# Calculated minimum direct gaps of crystals that contain bismuth

Listed: minimum direct gaps of 9 crystals that contain bismuth, computed with PBEsol in FLEUR MaX-R8.1. The crystal structures had been relaxed with a different method, PBE+D3(BJ), before these calculations. No calculation was needed for the mean atomic mass, which follows directly from the formula.

| crystal | minimum direct gap (eV) | mean atomic mass (u) |
|---|---|---|
| BiSbTe2S (R3m) | 0.2 | 123.6 |
| InBiTeSe2 (R3m) | 1.1 | 121.9 |
| BiSbS3 (R3m) | 0.3 | 85.4 |
| NaBiCl4 (C2/m) | 2.7 | 62.3 |
| BiSb3Te2Se4 (Pm) | 0.2 | 114.5 |
| LiBiNF (R3m) | 1.7 | 62.2 |
| BiSbS3 (C2/m) | 0.5 | 85.4 |
| BiAsTeSe2 (R3m) | 0.4 | 113.9 |
| Bi2Te3 (R-3m) | 0.2 | 160.2 |

A larger minimum direct gap mostly goes with a lower mean atomic mass here. Against this trend, the mean atomic mass of InBiTeSe2 (121.9 u) is higher than that of BiSbS3 (R3m) (85.4 u), even though the minimum direct gap of InBiTeSe2 (1.1 eV) is larger than that of BiSbS3 (R3m) (0.3 eV).